## Lattice parameter b, Poisson's ratio, transverse speed of sound and minimum optical phonon frequency for a set of crystals of space group Pm that contain germanium

Using SevenNet with SevenNet-l3i5, lattice parameter b, Poisson's ratio, transverse speed of sound and minimum optical phonon frequency were computed for 10 crystals of space group Pm that contain germanium, and these values make up the table below.

| crystal | b (Å) | Poisson's ratio | transverse speed of sound (km/s) | min. optical phonon at Γ (cm⁻¹) |
|---|---|---|---|---|
| Si2GeSnO8 | 2.89 | 0.253 | 5.0 | 148 |
| Si2Ge3SnN8 | 3.11 | 0.289 | 3.8 | 77 |
| Ni6Ir2Si7Ge | 3.44 | 0.371 | 2.5 | 76 |
| ZrSi3Ge2C2 | 3.46 | 0.399 | 2.4 | 62 |
| TiNiMo2Ge8 | 3.48 | 0.376 | 2.0 | 59 |
| Pd4Si3Ge | 3.52 | 0.397 | 2.0 | 60 |
| CoPt3Ge4 | 3.69 | 0.403 | 1.5 | 43 |
| NbSi2Ge4Pb | 3.83 | 0.356 | 1.7 | 37 |
| Si5GeSn2 | 4.08 | 0.308 | 2.8 | 64 |
| W2Si3Ge | 4.61 | 0.309 | 3.1 | 66 |

Transverse speed of sound and minimum optical phonon frequency tend to move together here, a higher transverse speed of sound mostly coming with a higher minimum optical phonon frequency. Against the tendency, NbSi2Ge4Pb combines a higher transverse speed of sound than CoPt3Ge4 (1.7 km/s against 1.5 km/s) with a minimum optical phonon frequency that is lower (37 cm⁻¹ against 43 cm⁻¹).